## Computed values of band gap and effective hole mass for crystals of space group Cm

For 6 crystals of space group Cm, the band gap and effective hole mass were obtained from PBEsol calculations carried out with SIESTA, and the results are collected in the following table. The atomic positions and cell shapes had been optimized beforehand with LDA. Mean atomic masses are fixed by the chemical formula and therefore require no calculation.

```
crystal       mean atomic mass (u)  band gap (eV)  hole mass (mₑ)
Sc2GaPO7                        28          4.587            2.67
LaYSc2O6                        41          3.178            1.80
AlGa4InN6                       42          1.766            0.48
Cs2Pb2Br3Cl3                   103          1.597            0.19
AlGa4As5                        68          0.983            0.13
Cd6TeSe5                       100          0.541            0.20
```

- The effective hole mass is largest for Sc2GaPO7, with 2.67 mₑ, and smallest for AlGa4As5, with 0.13 mₑ.
- A larger effective hole mass is usually accompanied by a lower mean atomic mass in this table.
- An exception is Cs2Pb2Br3Cl3 compared with AlGa4As5. Its effective hole mass is larger: 0.19 mₑ versus 0.13 mₑ. Its mean atomic mass is higher: 103 u versus 68 u.